All values below are calculated results, not measurements: mean nearest-neighbour distance and density of 14 crystals that contain antimony, obtained with PET-OMat-S using UPET.

| crystal | structure | mean nearest-neighbour distance (Å) | density (g/cm³) |
|---|---|---|---|
| ScHfSb | P4/nmm | 2.97 | 8.255 |
| FeSb | P6/mmm | 2.68 | 8.122 |
| MnCoSb6 | C2/m | 2.56 | 7.093 |
| SbNO | P2_1/c | 2.04 | 6.860 |
| AlCu2Sb | Pmn2_1 | 2.54 | 6.766 |
| AlGa2SbN4 | P-42m | 2.00 | 5.410 |
| GaInSbAs | I-4m2 | 2.62 | 5.289 |
| Ba2Mn2Sb2O | P6_3/mmc | 2.61 | 5.246 |
| LiTlSnSb2 | P-4m2 | 3.01 | 5.230 |
| GaSb | R-3m | 2.61 | 5.222 |
| AlGa3In2Sb5As | Cm | 2.67 | 5.120 |
| Al2Ga2Sb3P | P3m1 | 2.57 | 4.435 |
| Al5GaSb5P | Pm | 2.59 | 4.112 |
| KZnSb | P-6m2 | 3.02 | 3.836 |

The highest density in the table belongs to ScHfSb (8.255 g/cm³), the lowest to KZnSb (3.836 g/cm³). There is no discernible trend of density with mean nearest-neighbour distance among these entries. The 6 crystals that contain gallium have a mean density of 4.931 g/cm³, the rest a mean of 6.426 g/cm³.